**Calculated Fermi velocity and density of states near the Fermi level for crystals that contain selenium**

I ran PBE calculations in GPAW for 7 crystals that contain selenium. The table gives their Fermi velocity and density of states near the Fermi level. Before these calculations, the structures were relaxed with LDA.

```
crystal   structure  mean Fermi velocity (×10⁵ m/s)  DOS within 0.2 eV of the Fermi level (states/eV per atom)
ScCoTeSe       P3m1                           2.940                                                        0.8
YCoTeSe        P3m1                           3.135                                                        0.7
LuCoTeSe       P3m1                           3.349                                                        0.7
AlCoTeSe       P3m1                           4.447                                                        0.6
InCoTeSe       P3m1                           4.593                                                        0.4
TaPbSe2       P-6m2                           5.154                                                        0.4
GaCuSe2      P4/mmm                           7.676                                                        0.4
```

For Fermi velocity, GaCuSe2 is at the top with 7.676 ×10⁵ m/s. ScCoTeSe is at the bottom with 2.940 ×10⁵ m/s. Density of states near the Fermi level and Fermi velocity mostly move in opposite directions. Where the density of states near the Fermi level is higher, the Fermi velocity is usually lower.